For 12 crystals that contain molybdenum, the density and volume per atom were calculated with CHGNet 0.3.0+D3(BJ) using the chgnet package, and the results are collected in the following table.

```
crystal    structure  density (g/cm³)  volume per atom (Å³)
MoSeS         P6_3mc              6.2                  18.4
MgMoN2      P6_3/mmc              6.4                   9.6
ZrMoO5            Pm              4.6                  13.9
MoSe2       P6_3/mmc              7.1                  19.8
WMoSe3S         P3m1              7.9                  19.2
WMoSe4         P-3m1              8.3                  19.9
MoSeS          P-6m2              6.2                  18.5
W3MoSe8         Pmm2              8.9                  20.0
MoS2             R3m              5.1                  17.4
W2Mo2Se7S         Cm              8.1                  19.5
W3MoS8          Pmm2              7.1                  17.7
MoS2        P6_3/mmc              5.1                  17.5
```

The density and the volume per atom broadly rise together. Where the density is higher, the volume per atom is usually larger too. A counterexample is provided by MgMoN2, whose density of 6.4 g/cm³ is higher than the 5.1 g/cm³ of MoS2 (P6_3/mmc), while its volume per atom of 9.6 Å³ is smaller than that of MoS2 (P6_3/mmc), which is 17.5 Å³.

A crystal's density equals the mean mass of its atoms divided by the volume each atom occupies. When mass is given in u and volume in Å³, a factor of 1.6605 converts the quotient to g/cm³. Among all entries, the largest volume per atom is found for W3MoSe8 and the smallest volume per atom for MgMoN2, with values of 20.0 Å³ and 9.6 Å³ respectively.